**Computed density and minimum direct gap for crystals of three elements**

For 8 crystals of three elements, the density and minimum direct gap were calculated with PBEsol in Quantum ESPRESSO. The results are given in the following table.

| crystal | structure | density (g/cm³) | minimum direct gap (eV) |
|---|---|---|---|
| LaNbO4 | I4_1/a | 5.9 | 4.25 |
| Na3VO4 | I-42m | 2.6 | 4.07 |
| BaLiH3 | cubic perovskite | 4.0 | 2.40 |
| HfSn2O6 | P-3m1 | 8.7 | 2.26 |
| KMgP | P4/nmm | 2.1 | 1.80 |
| AlBiS3 | R3c | 5.3 | 1.74 |
| ZrHfS4 | P2_1/c | 5.1 | 0.34 |
| ZrHfSe4 | P4/nbm | 7.0 | 0.28 |

From these data, no systematic connection between minimum direct gap and density can be identified. At 8.7 g/cm³, the density of HfSn2O6 is the highest in this set. That of KMgP, at 2.1 g/cm³, is the lowest.